**Table of substitution energy, change in volume per atom, gap between filled and empty levels and distance to the site's neighbours for sulfur-doped crystals that contain selenium**

The table lists 12 sulfur-doped crystals that contain selenium with their substitution energy, change in volume per atom, gap between filled and empty levels and distance to the site's neighbours. All values were calculated with PBEsol in VASP 6.6.1.

```
crystal      crystal structure                     defect  substitution energy (eV)  change in volume (%)  gap between filled and empty levels (eV)  mean distance to neighbours (Å)
MgSe2O5                   Pbcn  S-doped, cell of 32 atoms                     -1.00                -0.913                                      2.89                            1.566
MgCd5Te3Se3               P3m1  S-doped, cell of 36 atoms                     -0.68                -1.914                                      0.25                            2.526
Zn2TeSe                     P2  S-doped, cell of 24 atoms                     -0.67                -2.888                                      0.45                            2.394
La2SeO2                  P-3m1  S-doped, cell of 30 atoms                     -0.32                -0.751                                      2.35                            3.056
Cu2ZnSnSe4               I-42m  S-doped, cell of 32 atoms                     -0.20                -0.993                                      0.00                            2.338
Na3AsSe3                 P2_13  S-doped, cell of 28 atoms                     -0.17                -0.930                                      1.98                            2.268
Cd3TeSe2                  P2_1  S-doped, cell of 24 atoms                     -0.05                -1.050                                      0.19                            2.559
Cd2TeSe                    R3m  S-doped, cell of 28 atoms                      0.00                -0.876                                      0.13                            2.574
Ca4Te3Se                 Pm-3m  S-doped, cell of 32 atoms                      0.02                -0.534                                      1.46                            3.031
Hg4Te3Se                 P-43m  S-doped, cell of 32 atoms                      0.16                -0.718                                      0.00                            2.598
CdHg2Te2Se                P3m1  S-doped, cell of 24 atoms                      0.17                -0.956                                      0.00                            2.613
Al3CuAs2Se2              P-4m2  S-doped, cell of 32 atoms                      0.22                -0.754                                      0.00                            2.434
```

The 7 crystals that contain tellurium have a mean gap between filled and empty levels of 0.35 eV. For the others, the mean is 1.44 eV. The gap between filled and empty levels and the substitution energy tend to move in opposite directions. Where the gap between filled and empty levels is larger, the substitution energy is mostly lower. Not every pair follows this. S-doped Ca4Te3Se has a gap between filled and empty levels of 1.46 eV, and S-doped Cu2ZnSnSe4 one of 0.00 eV. The substitution energy of S-doped Ca4Te3Se is higher, however, at 0.02 eV compared with -0.20 eV. Each defect is neutral. Its energy is stated for atoms exchanged with the pure elements.